This table collects calculated ionisation energy, maximum atomic spin moment and electron affinity for 7 films with (001) faces, obtained with PBEsol in Quantum ESPRESSO 7.5.

\begin{tabular}{lrrrrr}
\hline
crystal & crystal structure & film & ionisation energy (eV) & max. spin moment of an atom (μB) & electron affinity (eV) \\
\hline
K2MnF4(001) & I4/mmm & 6.6 Å & 2.0 & 4.11 & 1.138 \\
NiWO4(001) & P2/c & 9.8 Å & 6.4 & 1.49 & 5.945 \\
SrNiO2(001) & Cmcm & 7.4 Å & 3.4 & 1.15 & 3.206 \\
YCrO3(001) & Pnma & 5.2 Å & 4.0 & 2.22 & 3.500 \\
KFeCl3(001) & Pnma & 7.1 Å & 3.9 & 3.40 & 3.874 \\
MnO2(001) & Pnma & 6.9 Å & 6.5 & 2.40 & 6.071 \\
MnWO4(001) & P2/c & 7.5 Å & 5.2 & 3.91 & 4.508 \\
\hline
\end{tabular}

The maximum atomic spin moment and the ionisation energy appear unrelated across these crystals. The largest maximum atomic spin moment in the table belongs to K2MnF4(001), at 4.11 μB, and the smallest to SrNiO2(001), at 1.15 μB.